### The maximum atomic spin moment and maximum gap near the Fermi level of bismuth-doped crystals, calculated

Calculated values of maximum atomic spin moment and maximum gap near the Fermi level follow for 12 bismuth-doped crystals. Method: HSE06@PBE. Program: GPAW 26.7.0. Before these calculations, each structure was relaxed using PBEsol.

| crystal | crystal structure | defect | max. spin moment of an atom (μB) | max. gap near the Fermi level (eV) |
|---|---|---|---|---|
| GeSnS4 | I-4 | Bi-doped, cell of 30 atoms | 0.11 | 1.43 |
| HfSiO4 | F-43m | Bi-doped, cell of 24 atoms | 0.14 | 3.95 |
| Si3N4 | P31c | Bi-doped, cell of 28 atoms | 0.15 | 2.01 |
| RbSn2P3O12 | R-3 | Bi-doped, cell of 36 atoms | 0.16 | 3.16 |
| In2Si2O7 | C2/m | Bi-doped, cell of 33 atoms | 0.17 | 1.45 |
| SnSiO4 | C222_1 | Bi-doped, cell of 24 atoms | 0.17 | 2.04 |
| SiGeO4 | C222_1 | Bi-doped, cell of 24 atoms | 0.17 | 3.53 |
| ZrO2 | P4_2/nmc | Bi-doped, cell of 24 atoms | 0.18 | 3.84 |
| SiGe2SnO8 | C2 | Bi-doped, cell of 24 atoms | 0.18 | 1.70 |
| Al2SeS | – | Bi-doped, sheet, cell of 32 atoms | 0.19 | 1.25 |
| Zn2SeS | R3m | Bi-doped, cell of 28 atoms | 0.23 | 1.64 |
| CaCl2 | Pnnm | Bi-doped, cell of 24 atoms | 0.32 | 3.09 |

At the top of the range in maximum atomic spin moment stands Bi-doped CaCl2, with 0.32 μB. At the bottom stands Bi-doped GeSnS4, with 0.11 μB. There is no clear relation between the maximum atomic spin moment and the maximum gap near the Fermi level in this table.